**Notes on bulk modulus and minimum optical phonon frequency in crystals that contain iron**

The table lists bulk modulus and minimum optical phonon frequency for 10 crystals that contain iron, all calculated with MACE-MPA-0 in MACE.

```
crystal             bulk modulus (GPa)  min. optical phonon at Γ (cm⁻¹)
TaFe3 (Fm-3m)                      197                           175.71
Fe2NiMo2Si4 (P3m1)                 164                            62.45
VMnFe4 (P-6m2)                     122                            39.42
Fe3MoGe4 (R3)                      111                            90.10
FeCo3 (C2/c)                       160                            98.57
FeCoP (Amm2)                       198                            62.17
ZnFeCo2Ni4 (Pmm2)                  181                           133.48
Ba3FeN3 (P6_3/m)                    45                            66.85
Fe3Ni7Pt2 (Pmmm)                   215                            83.74
Mn2FeNi12Pt (Pmmm)                 194                           111.37
```

Of all entries, Fe3Ni7Pt2 shows the highest bulk modulus (215 GPa) and Ba3FeN3 the lowest (45 GPa). Between the bulk modulus and the minimum optical phonon frequency there is no clear connection in this set.